# Crystals that contain nickel: formation energy and degree of spin polarisation near the Fermi level

For each of 10 crystals that contain nickel, the table gives the formation energy and degree of spin polarisation near the Fermi level as calculated with PBEsol in Quantum ESPRESSO.

```json
[
  {"crystal": "Mn2NiCuSb2 (R3m)", "formation energy (eV/atom)": -0.0119, "degree of spin polarisation (%)": 1},
  {"crystal": "MnCoNi5Cu (Pmmm)", "formation energy (eV/atom)": 0.0024, "degree of spin polarisation (%)": 25},
  {"crystal": "HfCoNiRu (F-43m)", "formation energy (eV/atom)": -0.1263, "degree of spin polarisation (%)": 66},
  {"crystal": "Ni2Cu2Ru (I4/mmm)", "formation energy (eV/atom)": 0.1782, "degree of spin polarisation (%)": 47},
  {"crystal": "Fe2NiPt (P2/m)", "formation energy (eV/atom)": -0.0632, "degree of spin polarisation (%)": 50},
  {"crystal": "CoNiPd2 (Pmmm)", "formation energy (eV/atom)": 0.0476, "degree of spin polarisation (%)": 72},
  {"crystal": "Mn3Zn4Ni (Cmmm)", "formation energy (eV/atom)": 0.0191, "degree of spin polarisation (%)": 46},
  {"crystal": "NiCu (WC type)", "formation energy (eV/atom)": 0.0293, "degree of spin polarisation (%)": 25},
  {"crystal": "MnCoNi6 (Pmm2)", "formation energy (eV/atom)": -0.0255, "degree of spin polarisation (%)": 57},
  {"crystal": "LaCoNiGe2 (I-4m2)", "formation energy (eV/atom)": -0.6488, "degree of spin polarisation (%)": 12}
]
```

The data show no evident relation between the degree of spin polarisation near the Fermi level and the formation energy. Ni2Cu2Ru has the highest formation energy (0.1782 eV/atom), while LaCoNiGe2 has the lowest formation energy (-0.6488 eV/atom).